**Calculated electron affinity, mean nearest-neighbour distance and ionisation energy of films with (010) faces**

Calculations with PBE in GPAW 26.7.0 give the electron affinity, mean nearest-neighbour distance and ionisation energy of the 18 films with (010) faces listed in the table below.

| crystal | crystal structure | film | electron affinity (eV) | mean nearest-neighbour distance (Å) | ionisation energy (eV) |
|---|---|---|---|---|---|
| AlB2N3(010) | Cm | 6.6 Å | 2.841 | 1.5357 | 4.98 |
| BaGa2As2(010) | P2_1/c | 15.2 Å | 3.560 | 2.6458 | 4.10 |
| Zn4SeS3(010) | Cm | 9.8 Å | 3.793 | 2.3275 | 5.96 |
| GeSnTeS(010) | Cm | 8.4 Å | 3.896 | 2.6197 | 4.74 |
| AlGa2SbAs2(010) | Imm2 | 12.5 Å | 4.069 | 2.5205 | 4.73 |
| AlAgSeS(010) | Cc | 12.5 Å | 4.091 | 2.3769 | 5.77 |
| Ga2Se3(010) | Cc | 6.0 Å | 4.150 | 2.3870 | 5.60 |
| Al4InAs2P3(010) | Cm | 8.0 Å | 4.155 | 2.3967 | 5.49 |
| BaPSe3(010) | P2_1/c | 8.1 Å | 4.171 | 2.4341 | 4.32 |
| GaInSbAs(010) | Pmm2 | 11.0 Å | 4.196 | 2.6353 | 4.44 |
| Al2AsP(010) | Cm | 11.9 Å | 4.369 | 2.3895 | 5.51 |
| Sn2Sb2Se5(010) | Cm | 8.9 Å | 4.463 | 2.7435 | 4.65 |
| Ga3SbAs2(010) | Imm2 | 6.3 Å | 4.539 | 2.5310 | 4.60 |
| Ga2InAs3(010) | Imm2 | 6.2 Å | 4.749 | 2.5215 | 4.99 |
| Nb2AsP(010) | Imm2 | 3.4 Å | 4.782 | 2.4497 | 4.85 |
| LiBC5(010) | Amm2 | 11.5 Å | 4.955 | 1.5281 | 5.22 |
| NbAlO4(010) | Cmmm | 9.9 Å | 5.603 | 1.9187 | 7.06 |
| SiGeO4(010) | Cmmm | 9.3 Å | 5.715 | 1.8204 | 7.53 |

The mean nearest-neighbour distance spans a range from 1.5281 Å for LiBC5(010) up to 2.7435 Å for Sn2Sb2Se5(010). As a broad tendency, the crystals with the larger mean nearest-neighbour distance are those with the lower ionisation energy, but the tendency admits exceptions. GeSnTeS(010) is an exception: its mean nearest-neighbour distance is larger than that of BaPSe3(010) (2.6197 Å against 2.4341 Å), yet its ionisation energy is higher, 4.74 eV against 4.32 eV.